Calculated values of density of states near the Fermi level and net spin moment per atom are given for 8 films that contain tungsten. The calculations used r2SCAN in the unnamed code. The geometries used were relaxed with PBEsol in advance.

```
crystal            crystal structure                    film  DOS within 0.2 eV of the Fermi level (states/eV per atom)  net moment per atom (μB)
Zr3TiW2C6(11-20)                   –  9 Å, Ti at the surface                                                      0.325                     0.000
Nb2VWO8(010)                    Cmm2                   3.4 Å                                                      0.194                     0.164
CrW2MoN4(010)                     Cm                   4.2 Å                                                      0.323                     0.234
VWO4(100)                       Cmmm                  13.2 Å                                                      0.303                     0.292
CoW(11-20)                   WC type                   5.4 Å                                                      0.975                     0.662
Mn2Ni5W3(110)                      –  9 Å, Mn at the surface                                                      0.695                     0.838
MnCo2Ni2Pt2W(110)                  –   8 Å, W at the surface                                                      0.716                     0.974
MnW(010)                        Cmm2                   4.2 Å                                                      0.995                     1.224
```

MnW(010) has the largest net spin moment per atom (1.224 μB), while Zr3TiW2C6(11-20) has the smallest net spin moment per atom (0.000 μB). Where the density of states near the Fermi level is higher, the net spin moment per atom is mostly larger too. For Zr3TiW2C6(11-20) and VWO4(100) the order is different: Zr3TiW2C6(11-20) has the higher density of states near the Fermi level (0.325 states/eV per atom versus 0.303 states/eV per atom), while its net spin moment per atom (0.000 μB) is smaller than that of VWO4(100) (0.292 μB).